This table gives calculated values of the maximum shift of a host atom, density of states near the Fermi level and defect formation energy for 16 hydrogen interstitials. All calculations were carried out with r2SCAN in the unnamed code.

```
crystal   crystal structure                                                                      defect  max. shift of a host atom (Å)  DOS within 0.4 eV of the Fermi level (states/eV per atom)  defect formation energy (eV)
TiSi                   Cmmm                                            H interstitial, cell of 33 atoms                          0.384                                                       0.53                          0.69
TiNbSiGe                 Cm                                            H interstitial, cell of 33 atoms                          0.260                                                       0.44                          0.83
Zr3Hf2N5               C2/m                                            H interstitial, cell of 31 atoms                          0.151                                                       0.30                          1.29
Al                 P6_3/mmc                                            H interstitial, cell of 49 atoms                          0.151                                                       0.33                          0.80
W4Si7Ge                Amm2                                            H interstitial, cell of 37 atoms                          0.149                                                       0.13                          1.55
Zr3AlIn2             P4/mmm                                            H interstitial, cell of 25 atoms                          0.120                                                       0.58                         -0.08
Mg4Pd3                  R-3                                            H interstitial, cell of 29 atoms                          0.114                                                       0.34                          0.04
La3AlO                Pm-3m                                            H interstitial, cell of 41 atoms                          0.108                                                       0.65                         -0.24
NaPt3B               P6/mmm                                            H interstitial, cell of 31 atoms                          0.098                                                       0.26                          0.19
Nb3Ga                 Pm-3n                                            H interstitial, cell of 33 atoms                          0.086                                                       1.11                         -0.33
AlNi                   R-3m  H interstitial, +1.6% biaxial strain in the (0001) plane, cell of 33 atoms                          0.076                                                       0.42                          0.23
Hf2Au                I4/mmm  H interstitial, −0.75% biaxial strain in the (001) plane, cell of 28 atoms                          0.073                                                       0.44                         -0.46
ScC               rock salt                                            H interstitial, cell of 55 atoms                          0.068                                                       0.66                         -0.76
TaV2            cubic Laves                                            H interstitial, cell of 25 atoms                          0.064                                                       1.23                         -0.80
TaW2                   Fmmm                                            H interstitial, cell of 37 atoms                          0.056                                                       0.42                          0.08
TlPd3                I4/mmm                                            H interstitial, cell of 33 atoms                          0.019                                                       0.33                         -0.35
```

If the crystals are compared in pairs, the one with the larger maximum shift of a host atom usually also has the higher defect formation energy. The trend does not hold everywhere. Compare the H interstitial in TiSi and the H interstitial in W4Si7Ge, with a maximum shift of a host atom of 0.384 Å and 0.149 Å respectively. Although the H interstitial in TiSi has the larger maximum shift of a host atom, its defect formation energy of 0.69 eV is lower than the 1.55 eV found for the H interstitial in W4Si7Ge.

Another pair that breaks the pattern is the H interstitial in Zr3AlIn2 and the H interstitial in AlNi. Although the H interstitial in Zr3AlIn2 has the larger maximum shift of a host atom, at 0.120 Å compared with 0.076 Å, its defect formation energy of -0.08 eV is lower than that of the H interstitial in AlNi, which is 0.23 eV. The largest maximum shift of a host atom here is that of the H interstitial in TiSi, 0.384 Å, and the smallest is found for the H interstitial in TlPd3, 0.019 Å. The mean maximum shift of a host atom is 0.264 Å among the 3 crystals that contain silicon and 0.091 Å among the remainder.

The defects considered here carry no charge. Their energies are given for atoms exchanged with the pure elements.